Surface energy and mean nearest-neighbour distance in films with (110) faces

We use LAMMPS to calculate, with EAM, the surface energy and mean nearest-neighbour distance of 13 films with (110) faces. The table collects the results.

```json
[
  {"crystal": "Ta8Co(110)", "crystal structure": "I4/mmm", "film": "20.3 Å", "surface energy (J/m²)": 2.044, "mean nearest-neighbour distance (Å)": 2.7680},
  {"crystal": "Ti2Ag(110)", "crystal structure": "I4/mmm", "film": "10.4 Å", "surface energy (J/m²)": 1.269, "mean nearest-neighbour distance (Å)": 2.8806},
  {"crystal": "CoAg(110)", "crystal structure": "P4/nmm", "film": "7.7 Å", "surface energy (J/m²)": 1.287, "mean nearest-neighbour distance (Å)": 2.5185},
  {"crystal": "Fe3Co2Ni(110)", "crystal structure": "P4/mmm", "film": "4.0 Å", "surface energy (J/m²)": 1.693, "mean nearest-neighbour distance (Å)": 2.4265},
  {"crystal": "NiPd(110)", "crystal structure": "P4/mmm", "film": "7.5 Å", "surface energy (J/m²)": 1.643, "mean nearest-neighbour distance (Å)": 2.5867},
  {"crystal": "W(110)", "crystal structure": "bcc", "film": "13.5 Å", "surface energy (J/m²)": 2.306, "mean nearest-neighbour distance (Å)": 2.6889},
  {"crystal": "W3Mo2(110)", "crystal structure": "C2/m", "film": "12.6 Å", "surface energy (J/m²)": 2.616, "mean nearest-neighbour distance (Å)": 2.7013},
  {"crystal": "FeCoNi2(110)", "crystal structure": "Pmmm", "film": "8.0 Å", "surface energy (J/m²)": 1.724, "mean nearest-neighbour distance (Å)": 2.4792},
  {"crystal": "Nb(110)", "crystal structure": "bcc", "film": "4.7 Å", "surface energy (J/m²)": 1.956, "mean nearest-neighbour distance (Å)": 2.6653},
  {"crystal": "AgPb(110)", "crystal structure": "CsCl type", "film": "15.5 Å", "surface energy (J/m²)": 0.518, "mean nearest-neighbour distance (Å)": 3.0435},
  {"crystal": "TiNiCu(110)", "crystal structure": "I4mm", "film": "11.1 Å", "surface energy (J/m²)": 1.615, "mean nearest-neighbour distance (Å)": 2.5336},
  {"crystal": "FeCo(110)", "crystal structure": "CsCl type", "film": "9.9 Å", "surface energy (J/m²)": 1.756, "mean nearest-neighbour distance (Å)": 2.4333},
  {"crystal": "Fe(110)", "crystal structure": "bcc", "film": "9.9 Å", "surface energy (J/m²)": 1.651, "mean nearest-neighbour distance (Å)": 2.4705}
]
```

Knowing the mean nearest-neighbour distance of a crystal in this table tells us little about its surface energy. Of all entries, AgPb(110) shows the largest mean nearest-neighbour distance (3.0435 Å), while Fe3Co2Ni(110) shows the smallest mean nearest-neighbour distance (2.4265 Å).